### Crystals of two elements and their calculated density and mean nearest-neighbour distance

Calculations with PET-OMAD-S in UPET supply the density and mean nearest-neighbour distance of the 10 crystals of two elements shown below. The column of mean atomic mass is derived from the chemical formulae rather than from the calculations.

| crystal | structure | mean atomic mass (u) | density (g/cm³) | mean nearest-neighbour distance (Å) |
|---|---|---|---|---|
| W7Mo | P-4m2 | 172.85 | 18.06 | 2.584 |
| NbIn3 | Fm-3m | 109.34 | 8.39 | 3.041 |
| Ti3Ta2 | P3m1 | 101.10 | 9.70 | 2.875 |
| Si5Sn3 | P3m1 | 62.07 | 4.16 | 2.486 |
| TiSb | P6_3/mmc | 84.81 | 5.47 | 2.704 |
| Si4C | R3m | 24.87 | 2.63 | 2.090 |
| Ti3In | P6_3/mmc | 64.61 | 6.14 | 2.892 |
| PdSi | P2_13 | 67.25 | 8.03 | 2.555 |
| Cu2S | P4_32_12 | 53.05 | 6.24 | 2.258 |
| BaC2 | I4/mmm | 53.78 | 4.00 | 1.828 |

The values of mean nearest-neighbour distance lie between 1.828 Å, found for BaC2, and 3.041 Å, found for NbIn3. In general, a higher mean atomic mass is accompanied by a larger mean nearest-neighbour distance, though the relation is not strict. Compare W7Mo and Ti3In: the mean atomic mass is higher for W7Mo (172.85 u against 64.61 u), whereas the mean nearest-neighbour distance of W7Mo is smaller (2.584 Å against 2.892 Å). This does not follow the tendency.